A table of extinction coefficient at 193 nm, minimum direct gap and effective hole mass for crystals that contain oxygen

The table below lists the extinction coefficient at 193 nm, minimum direct gap and effective hole mass of 13 crystals that contain oxygen, all calculated with PBEsol in VASP 6.6.1.

| crystal | structure | extinction coefficient at 193 nm | minimum direct gap (eV) | hole mass (mₑ) |
|---|---|---|---|---|
| SrBi2O6 | P-31m | 0.67 | 1.546 | 3.67 |
| Nb2MoO8 | Cmm2 | 0.95 | 1.707 | 2.28 |
| VAgO3 | R-3 | 1.37 | 1.389 | 1.91 |
| TeO2 | P4_12_12 | 1.55 | 2.926 | 1.72 |
| Rb2KNb3O9 | P3m1 | 0.30 | 2.512 | 1.68 |
| VAuO3 | R-3 | 1.21 | 0.437 | 1.61 |
| Li8GeSnO8 | Amm2 | 0.49 | 3.207 | 1.50 |
| TiO2 | Pbca | 1.11 | 2.319 | 1.45 |
| Mg4ZnHgO6 | P-3m1 | 0.68 | 1.171 | 1.18 |
| MgO | rock salt | 0.27 | 4.650 | 0.84 |
| Ta2PbBi2O9 | I4/mmm | 2.25 | 2.692 | 0.84 |
| LaTaSn2O6 | Fm-3m | 1.68 | 1.175 | 0.44 |
| ZnO | zinc blende | 0.58 | 0.579 | 0.33 |

Among these crystals, Ta2PbBi2O9 has the highest extinction coefficient at 193 nm (2.25). The lowest value, 0.27, is found for MgO. In this set of crystals, the extinction coefficient at 193 nm does not tell us much about the minimum direct gap. The two show no clear connection.